# Films with (11-20) faces compared by ionisation energy, band gap and surface energy

This table gives the ionisation energy, band gap and surface energy of 6 films with (11-20) faces. The figures were calculated, using PBEsol within VASP 6.6.1.

| crystal | crystal structure | film | ionisation energy (eV) | band gap (eV) | surface energy (J/m²) |
|---|---|---|---|---|---|
| GeSn2C(11-20) | R3m | 3.9 Å | 4.60 | 0.513 | 0.557 |
| Al2In3As2P3(11-20) | R3m | 8.2 Å | 5.32 | 1.243 | 0.632 |
| BN(11-20) | wurtzite | 12.7 Å | 6.72 | 3.938 | 2.564 |
| ZnGeO3(11-20) | R-3 | 7.5 Å | 7.24 | 1.963 | 1.190 |
| CaGe2(11-20) | P6_3mc | 8.0 Å | 4.20 | 0.386 | 0.941 |
| Zn3Hg2S5(11-20) | R3m | 3.9 Å | 5.89 | 2.042 | 0.257 |

Of the crystals listed, BN(11-20) has the largest band gap (3.938 eV) and CaGe2(11-20) the smallest (0.386 eV). The ionisation energy and the band gap tend to rise together: a higher ionisation energy mostly goes with a larger band gap. Compare ZnGeO3(11-20) with BN(11-20). The ionisation energy is 7.24 eV for ZnGeO3(11-20) and 6.72 eV for BN(11-20), so ZnGeO3(11-20) has the higher ionisation energy, but its band gap is smaller: 1.963 eV against 3.938 eV. If we separate out the 3 crystals that contain germanium, their mean band gap comes to 0.954 eV, compared with 2.408 eV for the rest.